For 13 crystals that contain tellurium, mean nearest-neighbour distance and density were calculated with UPET at the PET-OMat-S+D3(BJ) level, and the results are collected below. As for the mean atomic mass, it is given by the formula rather than computed.

| crystal | structure | mean nearest-neighbour distance (Å) | mean atomic mass (u) | density (g/cm³) |
|---|---|---|---|---|
| SrTe | rock salt | 3.312 | 108 | 4.920 |
| Bi3Te2Se | P-3m1 | 3.031 | 160 | 8.249 |
| CaY2Te2Se2 | P2/m | 2.888 | 90 | 4.909 |
| Sb2TeSeS | P2/m | 2.796 | 96 | 5.843 |
| MgTe | R-3m | 2.781 | 76 | 3.969 |
| GaSb3Te2SeS3 | Cm | 2.665 | 87 | 5.598 |
| Te7Se5 | P1 | 2.635 | 107 | 6.117 |
| W4Te3Se5 | Cm | 2.582 | 126 | 9.593 |
| Mo4Te2Se5S | P3m1 | 2.540 | 89 | 7.208 |
| Ga4TeS3 | P3m1 | 2.414 | 63 | 4.457 |
| Zn5TeS4 | I-4m2 | 2.371 | 58 | 4.596 |
| Na4TeO5 | P-1 | 2.094 | 30 | 4.088 |
| LiBiTeO6 | Imma | 2.031 | 49 | 5.136 |

Ranked by mean nearest-neighbour distance, SrTe stands at the top with 3.312 Å and LiBiTeO6 at the bottom with 2.031 Å. Where the mean nearest-neighbour distance is larger, the mean atomic mass is usually higher too. For CaY2Te2Se2 and W4Te3Se5, things go the other way: CaY2Te2Se2 leads in mean nearest-neighbour distance with 2.888 Å against 2.582 Å, but its mean atomic mass is lower, at 90 u compared with 126 u. In the comparison of MgTe with Te7Se5, we found a further exception. Here MgTe has the larger mean nearest-neighbour distance (2.781 Å versus 2.635 Å for Te7Se5), and still its mean atomic mass is lower (76 u versus 107 u).